In the table below are the distance to the site's neighbours and change in volume per atom of 15 point defects in crystals that contain sulfur. These values were not taken from elsewhere but calculated by us with PET-OMat-S+D3(BJ) in UPET 0.3.1.

<table>
<tr><th>crystal</th><th>crystal structure</th><th>defect</th><th>mean distance to neighbours (Å)</th><th>change in volume (%)</th></tr>
<tr><td>W2TeS3</td><td>P-3m1</td><td>25% In</td><td>2.59</td><td>4.7</td></tr>
<tr><td>Mo2Se3S</td><td>P-6m2</td><td>16.7% I</td><td>2.80</td><td>3.3</td></tr>
<tr><td>WMo3Se3S5</td><td>Cm</td><td>Sb-doped, cell of 24 atoms</td><td>2.65</td><td>3.3</td></tr>
<tr><td>Hf3TiSe3S5</td><td>P3m1</td><td>Bi-doped, cell of 48 atoms</td><td>2.74</td><td>2.5</td></tr>
<tr><td>Zn4Te2SeS</td><td>P3m1</td><td>Cd-doped, cell of 32 atoms</td><td>2.66</td><td>1.5</td></tr>
<tr><td>HfS3</td><td>P2_1/m</td><td>4.17% I, +1.5% biaxial strain in the (001) plane</td><td>2.72</td><td>1.2</td></tr>
<tr><td>Mo3SeS5</td><td>Cm</td><td>20% Cl</td><td>2.50</td><td>1.0</td></tr>
<tr><td>HfPtSe2S2</td><td>Pm</td><td>Br-doped, cell of 24 atoms</td><td>2.85</td><td>0.8</td></tr>
<tr><td>NbS3</td><td>P-1</td><td>12.5% Zr</td><td>2.61</td><td>0.8</td></tr>
<tr><td>MoSeS</td><td>P-3m1</td><td>Cl-doped, cell of 24 atoms</td><td>2.47</td><td>0.3</td></tr>
<tr><td>Hf4SeS7</td><td>P3m1</td><td>P-doped, cell of 36 atoms</td><td>2.52</td><td>0.0</td></tr>
<tr><td>MoS2</td><td>P6_3/mmc</td><td>As-doped, +1.5% biaxial strain in the (0001) plane, cell of 24 atoms</td><td>2.57</td><td>-0.3</td></tr>
<tr><td>Zn5CdS6</td><td>P3m1</td><td>Cu-doped, cell of 36 atoms</td><td>2.30</td><td>-0.6</td></tr>
<tr><td>Zr2HfS6</td><td>P-3m1</td><td>Ti-doped, cell of 36 atoms</td><td>2.46</td><td>-1.3</td></tr>
<tr><td>GaS</td><td>R-3m</td><td>25% C</td><td>2.18</td><td>-6.9</td></tr>
</table>

Of all the entries, Br-doped HfPtSe2S2 shows the largest distance to the site's neighbours, namely 2.85 Å, and GaS with 25% C the smallest, namely 2.18 Å. There is a general tendency for the distance to the site's neighbours to be larger where the change in volume per atom is larger, even if not every crystal follows it. Against this trend, W2TeS3 with 25% In combines a larger change in volume per atom than Br-doped HfPtSe2S2 (4.7 % versus 0.8 %) with a distance to the site's neighbours that is smaller (2.59 Å versus 2.85 Å). The mean distance to the site's neighbours of the 8 crystals that contain selenium is 2.65 Å. The crystals that remain have a mean distance to the site's neighbours of 2.49 Å.